Below: formation energy, density and mean nearest-neighbour distance for 11 crystals that contain zirconium, as calculated with PBE+D3(BJ) in GPAW 26.7.0. The mean atomic mass in the table was not calculated in these runs. It follows from the formula.

```
crystal       structure  formation energy (eV/atom)  mean atomic mass (u)  density (g/cm³)  mean nearest-neighbour distance (Å)
Zr2I3Br3             Pm                     -1.4560                 100.4            4.940                               2.7696
ZrHf2NbSe8        P-3m1                     -1.1903                  97.7            6.974                               2.6536
ZrBr4              P2/c                     -1.6530                  82.2            4.237                               2.5512
ZrHfSe2S2            Pm                     -1.5182                  82.0            5.890                               2.5815
Zr2W2Se3S5         P3m1                     -1.0350                  78.9            6.468                               2.5261
ZrHfSn3Se5S5       P3m1                     -0.8902                  78.7            5.530                               2.6251
Zr2TiSe3S3           R3                     -1.4261                  62.6            4.777                               2.5070
ZrSn2S6           P-3m1                     -0.9340                  57.9            4.340                               2.5704
ZrHfTiSnS8         P2/m                     -1.3017                  57.7            4.561                               2.5062
ZrHfF8               P2                     -3.6660                  42.2            5.637                               2.1195
ZrTi3S8            P2/m                     -1.4743                  40.9            3.599                               2.4329
```

In most cases, a crystal with a larger mean nearest-neighbour distance also showed a higher mean atomic mass. One case ran the other way: ZrHfSn3Se5S5, with the larger mean nearest-neighbour distance (2.6251 Å against 2.5512 Å for ZrBr4), had a mean atomic mass of 78.7 u, lower than the 82.2 u of ZrBr4.